### The Fermi velocity and density of states near the Fermi level of crystals of space group R-3m

My calculations with WC in FLEUR MaX-R8.1 gave the Fermi velocity and density of states near the Fermi level of the 12 crystals of space group R-3m shown in the table. Before these calculations, I had relaxed the crystal structures with r2SCAN. The mean atomic mass follows from the formula of each crystal and was not obtained from the calculations.

```
crystal	mean atomic mass (u)	mean Fermi velocity (×10⁵ m/s)	DOS within 0.2 eV of the Fermi level (states/eV per atom)
AlCu	45.3	9.5	0.3
ZrHfN2	74.4	8.4	0.3
YZrN2	52.0	8.2	0.2
MgPt	109.7	8.1	0.4
GaIr	131.0	6.3	0.6
Ti2CN	30.4	5.9	0.3
GaInSe2	85.6	5.8	0.3
TiMoC2	42.0	5.2	0.3
NbW	138.4	4.9	1.2
AuPd	151.7	4.7	0.7
Ti2SiN	34.5	4.1	0.7
NiRu	79.9	3.6	1.4
```

At the top of the range for Fermi velocity is AlCu with 9.5 ×10⁵ m/s, and at the bottom is NiRu with 3.6 ×10⁵ m/s. There is a rough trend in the table. The crystals with a higher Fermi velocity usually have a lower density of states near the Fermi level. For MgPt and GaInSe2, the relation is reversed. The Fermi velocity of MgPt is higher (8.1 ×10⁵ m/s against 5.8 ×10⁵ m/s), but its density of states near the Fermi level is higher (0.4 states/eV per atom against 0.3 states/eV per atom).